**Point defects in crystals that contain nitrogen, with gap between filled and empty levels and maximum atomic spin moment**

This table holds calculated gap between filled and empty levels and maximum atomic spin moment for 10 point defects in crystals that contain nitrogen. The method is PBE+D3(BJ), and the program is VASP. Structure relaxation was done separately, with PBE.

| crystal | crystal structure | defect | gap between filled and empty levels (eV) | max. spin moment of an atom (μB) |
|---|---|---|---|---|
| Si5GeN8 | Pm | S-doped, cell of 28 atoms | 0.651 | 0.1 |
| Si3N4 | P31c | S-doped, cell of 28 atoms | 0.562 | 0.2 |
| Ge2SiN4 | P2_1/m | C-doped, cell of 28 atoms | 0.467 | 0.4 |
| AlB5N6 | P31m | N vacancy (site 1 of 3), cell of 35 atoms | 0.314 | 0.3 |
| Ca2NF | R-3m | Ca vacancy, cell of 27 atoms | 0.273 | 0.3 |
| Ge3N4 | I-43d | N interstitial, cell of 29 atoms | 0.180 | 0.3 |
| Si2Ge3SnN8 | Pm | Ge vacancy (site 1 of 3), cell of 27 atoms | 0.038 | 0.7 |
| Sn3N4 | P6_3/m | Sn vacancy, cell of 27 atoms | 0.000 | 0.7 |
| GaN | wurtzite | N interstitial, cell of 37 atoms | 0.000 | 0.3 |
| Si3Ge3N8 | Cc | Si vacancy (site 1 of 3), cell of 27 atoms | 0.000 | 0.6 |

Crystals with a larger gap between filled and empty levels mostly have a smaller maximum atomic spin moment. C-doped Ge2SiN4 and the N interstitial in Ge3N4 go against this. C-doped Ge2SiN4 has the larger gap between filled and empty levels, 0.467 eV to 0.180 eV, while its maximum atomic spin moment of 0.4 μB is larger than the 0.3 μB of the N interstitial in Ge3N4. The Ge vacancy in Si2Ge3SnN8 and the N interstitial in GaN also break the tendency. The Ge vacancy in Si2Ge3SnN8 has the larger gap between filled and empty levels of the two, 0.038 eV against 0.000 eV, while its maximum atomic spin moment of 0.7 μB is larger than the 0.3 μB of the N interstitial in GaN.